Effective hole mass and effective electron mass of crystals of space group Cm

Below are 9 crystals of space group Cm. The columns give their effective hole mass and effective electron mass. These values come from PBE calculations in GPAW. The structures used here come from a relaxation with PBEsol. Unlike the other values, the mean atomic mass is not computed. It comes from the formula alone.

<table>
<tr><th>crystal</th><th>hole mass (mₑ)</th><th>electron mass (mₑ)</th><th>mean atomic mass (u)</th></tr>
<tr><td>MnCdS2</td><td>0.2</td><td>0.087</td><td>57.9</td></tr>
<tr><td>Mg2ZnHgTe4</td><td>0.3</td><td>0.097</td><td>103.1</td></tr>
<tr><td>AlGa3In2P6</td><td>0.2</td><td>0.138</td><td>54.3</td></tr>
<tr><td>Zn4Be2Te3Se3</td><td>0.3</td><td>0.155</td><td>74.9</td></tr>
<tr><td>CdZnS2</td><td>0.4</td><td>0.156</td><td>60.5</td></tr>
<tr><td>Y3AlGa2N6</td><td>2.2</td><td>0.252</td><td>43.1</td></tr>
<tr><td>Al5Sb2As2P</td><td>0.3</td><td>0.343</td><td>55.9</td></tr>
<tr><td>Si3GeC4</td><td>0.7</td><td>0.362</td><td>25.6</td></tr>
<tr><td>Y2SiGeO7</td><td>3.1</td><td>0.480</td><td>35.5</td></tr>
</table>

The largest effective electron mass belongs to Y2SiGeO7, with 0.480 mₑ. The smallest belongs to MnCdS2, with 0.087 mₑ. Crystals with a larger effective electron mass mostly have a larger effective hole mass as well. This is a tendency, not a strict rule. An exception: Al5Sb2As2P has an effective electron mass of 0.343 mₑ, above the 0.156 mₑ of CdZnS2. Its effective hole mass, 0.3 mₑ, is smaller than the 0.4 mₑ of CdZnS2. The mean effective electron mass is 0.136 mₑ for the 3 crystals that contain zinc. It is 0.277 mₑ for the others. Calculations of this kind do not show whether all of these crystals can be made. Some exist only on paper.